This entry collects density and mean nearest-neighbour distance of 16 crystals that contain zirconium. We calculated everything with SevenNet-l3i5, using SevenNet 0.13.0. Mean atomic mass is worked out from the formula, not computed in the runs.

| crystal | structure | mean atomic mass (u) | density (g/cm³) | mean nearest-neighbour distance (Å) |
|---|---|---|---|---|
| LuZrPt4 | C2/m | 174 | 15.89 | 2.87 |
| ZrSnTe3 | R3m | 119 | 5.24 | 2.82 |
| ZrHf2TiSe8 | P-42m | 94 | 6.58 | 2.63 |
| SrZrPd4Si4 | P4mm | 72 | 6.76 | 2.57 |
| ZrV2 | cubic Laves | 64 | 6.45 | 2.75 |
| Zr3N2 | R-3c | 60 | 6.82 | 2.28 |
| Zr2HfVN4 | Pmm2 | 58 | 8.55 | 2.19 |
| BaZrO3 | cubic perovskite | 55 | 5.96 | 2.30 |
| ZrTi3Si2Ge2 | Pm | 55 | 5.52 | 2.56 |
| ZrTiN | Cmmm | 51 | 5.90 | 2.16 |
| Zr2N2O | P2_1/m | 45 | 5.74 | 2.10 |
| Sr2ZrTiO6 | Fm-3m | 41 | 5.06 | 2.16 |
| Na2CaZrS4 | Pc | 38 | 2.91 | 2.63 |
| Zr2TiO6 | Immm | 36 | 5.62 | 2.14 |
| Mg2ZrSnO6 | P4/mmm | 35 | 4.34 | 2.20 |
| ZrAl5C6 | C2/m | 25 | 3.90 | 2.11 |

Of all crystals in the table, LuZrPt4 has the largest mean nearest-neighbour distance (2.87 Å) and Zr2N2O the smallest mean nearest-neighbour distance (2.10 Å). In most cases the crystal with the larger mean nearest-neighbour distance also has the higher mean atomic mass. Na2CaZrS4 and Zr2HfVN4 don't fit this. The mean nearest-neighbour distance of Na2CaZrS4 is larger (2.63 Å vs. 2.19 Å), but its mean atomic mass of 38 u is lower than the 58 u of Zr2HfVN4.